**Birefringence and formation energy of crystals that contain silicon**

The table below gives the birefringence and formation energy of 12 crystals that contain silicon, calculated with r2SCAN+D3(BJ) in the unnamed plane-wave code.

| crystal | structure | birefringence, extraordinary less ordinary index | formation energy (eV/atom) |
|---|---|---|---|
| Ca2SiGeN4 | I-4 | −0.06 | −1.1875 |
| ZrSiO4 | I4_1/amd | 0.05 | −3.4609 |
| Sr2SiGeN4 | I-4 | −0.09 | −1.0936 |
| HfSiO4 | I4_1/amd | 0.05 | −3.4881 |
| Sr2SiGeO6 | Fm-3m | 0.00 | −2.7970 |
| HfSiS4 | I4_1/amd | 0.23 | −1.2541 |
| Mg2SiGeN4 | I-4 | 0.07 | −1.0795 |
| ThSiO4 | I4_1/amd | 0.06 | −3.6591 |
| Hf2SiGeO8 | I-4m2 | 0.08 | −3.1582 |
| Si7SnC8 | P3m1 | 0.08 | −0.1604 |
| Ba2SiGeN4 | I-4 | −0.10 | −1.0048 |
| SiC | P6_3mc | 0.04 | −0.3786 |

The birefringence and the formation energy do not appear to be related in any consistent way here. In terms of formation energy, Si7SnC8 (−0.1604 eV/atom) and ThSiO4 (−3.6591 eV/atom) mark the two ends of the range. If the table is divided according to whether the crystals contain oxygen, the 5 that do have a mean formation energy of −3.3127 eV/atom and the rest −0.8798 eV/atom.